# Density, shear modulus and bulk modulus of crystals of two elements

For 8 crystals of two elements, density, shear modulus and bulk modulus were calculated with r2SCAN+SOC in VASP 6.6.1 and are tabulated below.

```
crystal     structure  density (g/cm³)  shear modulus (GPa)  bulk modulus (GPa)
YSb         rock salt              5.8                39.98                  64
TlCl        rock salt              6.0                 6.75                  22
YF3         ReO3 type              2.9                30.06                  78
Mg2Si    antifluorite              2.0                51.65                  59
Si3As4          P-43m              4.2                46.61                  67
ScN         rock salt              4.3               169.01                 215
AlN         rock salt              4.1               243.32                 279
InF3        ReO3 type              4.0                36.66                  97
```

Bulk modulus and density show no clear relation in this table. Among these crystals, TlCl shows the highest density and Mg2Si the lowest, with 6.0 g/cm³ and 2.0 g/cm³.